Listed below are 7 crystals of space group Pmm2 that contain tin, each with its maximum zone-centre phonon frequency without LO shift and lattice parameter c as calculated with r2SCAN in the unnamed code.

```
crystal     max. phonon at Γ, no LO shift (cm⁻¹)   c (Å)
SrCaTiSnO6                                 824.0  4.0616
TiSnPb2O6                                  722.5  4.1569
ZrSn2Pb3O9                                 726.2  4.1724
ZrTiSn2O6                                  793.0  4.4724
Si7Sn                                      503.3  5.5862
Ge7Sn                                      283.6  5.7923
Ge2SnPb                                    224.8  6.3384
```

Crystals with a larger lattice parameter c mostly have a lower maximum zone-centre phonon frequency without LO shift. Against this tendency, ZrTiSn2O6 has a larger lattice parameter c than TiSnPb2O6 (4.4724 Å against 4.1569 Å) but a higher maximum zone-centre phonon frequency without LO shift (793.0 cm⁻¹ against 722.5 cm⁻¹).

The 4 crystals that contain oxygen have a mean maximum zone-centre phonon frequency without LO shift of 766.4 cm⁻¹, the others one of 337.2 cm⁻¹. At the top of the range in maximum zone-centre phonon frequency without LO shift stands SrCaTiSnO6 with 824.0 cm⁻¹, while Ge2SnPb, with 224.8 cm⁻¹, sits at the bottom.

These calculations leave open whether all of the crystals can be made. Some of them exist only on paper.